# Calculated maximum gap near the Fermi level, maximum shift of a host atom and defect formation energy for point defects in crystals that contain gallium

The table lists the maximum gap near the Fermi level, maximum shift of a host atom and defect formation energy of 13 point defects in crystals that contain gallium, calculated with PBE in VASP.

| crystal | crystal structure | defect | max. gap near the Fermi level (eV) | max. shift of a host atom (Å) | defect formation energy (eV) |
|---|---|---|---|---|---|
| Al5GaN6 | P31m | Ga-on-N antisite (site 1 of 3), cell of 36 atoms | 1.746 | 0.57 | 9.782 |
| AlGa2As3 | Cm | O interstitial, −1.6% biaxial strain in the (10-10) plane, cell of 25 atoms | 0.632 | 0.43 | -1.424 |
| Al3GaO6 | Cm | Al vacancy (site 3 of 3), cell of 29 atoms | 3.707 | 0.40 | 12.159 |
| Ga3InO6 | Cm | O vacancy (site 4 of 6), cell of 29 atoms | 0.773 | 0.25 | 4.070 |
| AlGa3In2N6 | P3m1 | N vacancy (site 1 of 6), cell of 35 atoms | 0.728 | 0.19 | 1.111 |
| AlGa4InN6 | P3m1 | In-on-Ga antisite (site 3 of 4), cell of 36 atoms | 0.902 | 0.19 | 1.343 |
| Al3Ga2InP6 | P31m | Al vacancy, cell of 35 atoms | 1.342 | 0.18 | 4.906 |
| GaAlN2 | P-4m2 | Ga vacancy, cell of 31 atoms | 1.912 | 0.18 | 6.989 |
| GaInAg2S4 | I-4 | Ag-on-Ga antisite, cell of 32 atoms | 0.527 | 0.16 | 2.807 |
| GaP | R-3m | Ga-on-P antisite, cell of 28 atoms | 0.454 | 0.11 | 1.145 |
| AlGa3AsP3 | R3m | Ga vacancy (site 3 of 3), cell of 31 atoms | 0.991 | 0.10 | 4.138 |
| AlGaO3 | Cm | Ga-on-Al antisite (6-fold site), cell of 30 atoms | 2.914 | 0.09 | 2.966 |
| Al2GaBN4 | Fmm2 | Ga-on-Al antisite (site 1 of 2), cell of 32 atoms | 2.909 | 0.06 | 1.861 |

The maximum shift of a host atom showed no clear dependence on defect formation energy across the table. The Ga-on-N antisite in Al5GaN6 had the largest maximum shift of a host atom in the table (0.57 Å), and the Ga-on-Al antisite in Al2GaBN4 had the smallest maximum shift of a host atom (0.06 Å).

The defects were neutral, and their energies were for atoms exchanged with the pure elements.